For 10 crystals that contain silicon I computed the volume per atom and density using vdW-DF-cx as implemented in Quantum ESPRESSO. The values are collected below. The column with mean atomic mass is taken from the formula, not from any calculation.

| crystal | structure | mean atomic mass (u) | volume per atom (Å³) | density (g/cm³) |
|---|---|---|---|---|
| YSi2 | P6/mmm | 48.4 | 18.9 | 4.25 |
| CaAu2Si2 | I4/mmm | 98.0 | 18.7 | 8.71 |
| YPd2Si2 | I4/mmm | 71.6 | 16.8 | 7.10 |
| CaNi2Si2 | I4/mmm | 42.7 | 15.0 | 4.73 |
| Hf2SiGe | Pmmm | 114.4 | 17.9 | 10.63 |
| Ta2SiGe | Pmmm | 115.7 | 16.0 | 11.98 |
| YFe2Si2 | I4/mmm | 51.4 | 14.5 | 5.87 |
| SiGe | zinc blende | 50.4 | 21.2 | 3.94 |
| YNi2Si2 | I4/mmm | 52.5 | 14.6 | 5.96 |
| ZnSiN2 | R3m | 30.4 | 10.5 | 4.80 |

The largest volume per atom here belongs to SiGe, at 21.2 Å³. At the other end is ZnSiN2, with 10.5 Å³. The mean atomic mass and the volume per atom appear unrelated here. The mean atomic mass hardly differs between YFe2Si2 (51.4 u) and SiGe (50.4 u), while the volume per atom does, 14.5 Å³ against 21.2 Å³.